Calculated mean nearest-neighbour distance and surface energy of films that contain aluminium

This table gives mean nearest-neighbour distance and surface energy for 15 films that contain aluminium, all values calculated with CHGNet 0.3.0 in the chgnet package.

```
crystal          crystal structure    film  mean nearest-neighbour distance (Å)  surface energy (J/m²)
TiAl4(001)                    Immm   7.0 Å                                2.774                   0.74
AlSb(11-20)               wurtzite   8.8 Å                                2.636                   0.30
AlGa2Sb3(100)                 Imm2   4.4 Å                                2.590                   0.31
V2ZnAl(110)                 P4/mmm   5.5 Å                                2.551                   1.26
AlCuTe2(110)                 I-42d   6.4 Å                                2.545                   0.15
Al3Cu2(11-20)                P-3m1   6.1 Å                                2.506                   0.74
AlCo(10-11)                   R-3m   9.3 Å                                2.425                   0.89
Al5As3P2(11-20)                R3m   4.0 Å                                2.380                   0.49
Al2Co(11-20)             CdI2 type   4.1 Å                                2.324                   1.36
Al2BAsP2(100)                 Imm2   7.3 Å                                2.102                   0.38
AlIn3N4(11-20)                P3m1   5.1 Å                                2.026                   0.77
InAlN2(11-20)                  R3m   9.9 Å                                1.936                   0.80
AlN(110)               zinc blende  15.5 Å                                1.872                   1.64
GaAl3N4(010)                    Cm   7.8 Å                                1.859                   1.51
Al2O3(110)                    C2/m   8.6 Å                                1.769                   1.52
```

Of the crystals listed, TiAl4(001) has the largest mean nearest-neighbour distance (2.774 Å) and Al2O3(110) the smallest mean nearest-neighbour distance (1.769 Å). In most cases the surface energy is lower where the mean nearest-neighbour distance is larger. V2ZnAl(110) departs from this: its mean nearest-neighbour distance is larger than that of Al2BAsP2(100) (2.551 Å against 2.102 Å), yet its surface energy is higher (1.26 J/m² against 0.38 J/m²). TiAl4(001) and AlCuTe2(110) also depart from the tendency: TiAl4(001) has the larger mean nearest-neighbour distance (2.774 Å against 2.545 Å), yet its surface energy is higher (0.74 J/m² against 0.15 J/m²). The mean nearest-neighbour distance of V2ZnAl(110) (2.551 Å) is close to that of AlCuTe2(110) (2.545 Å), while the surface energy is 1.26 J/m² and 0.15 J/m² respectively.